A table of shear modulus and volume per atom for crystals that contain aluminium

In this example we computed the shear modulus and volume per atom of 10 crystals that contain aluminium. Every calculation used PBEsol and was run in Quantum ESPRESSO 7.5.

| crystal | structure | shear modulus (GPa) | volume per atom (Å³) |
|---|---|---|---|
| AlGa2N3 | P-3m1 | 169.9 | 9.04 |
| ScAl2GaN4 | Pm | 80.9 | 11.59 |
| AlF3 | R-3c | 59.8 | 11.19 |
| Sc2AlNi3 | P-3m1 | 54.1 | 13.99 |
| La2ScAlO6 | Cm | 49.4 | 15.06 |
| Ba3Al3SiGe2H3 | R3 | 40.3 | 20.60 |
| Ba2SrAl3Ge3H3 | R3 | 40.3 | 20.08 |
| Y2AlInN4 | P3m1 | 38.4 | 15.36 |
| AlInO2 | I4mm | 37.2 | 14.97 |
| AlIn4Sb5 | I-4m2 | 21.9 | 33.39 |

The volume per atom and the shear modulus tended to move in opposite directions. Crystals whose volume per atom was larger mostly had a shear modulus that was lower. The trend breaks for Ba3Al3SiGe2H3 and AlInO2. Although the volume per atom of Ba3Al3SiGe2H3 is larger (20.60 Å³, compared with 14.97 Å³ for AlInO2), the shear modulus of Ba3Al3SiGe2H3 is higher (40.3 GPa, compared with 37.2 GPa). Of all the crystals, AlIn4Sb5 had the largest volume per atom (33.39 Å³), while AlGa2N3 had the smallest (9.04 Å³). A calculation of this kind could not tell us whether all of these crystals can be made. Several of them exist only on paper.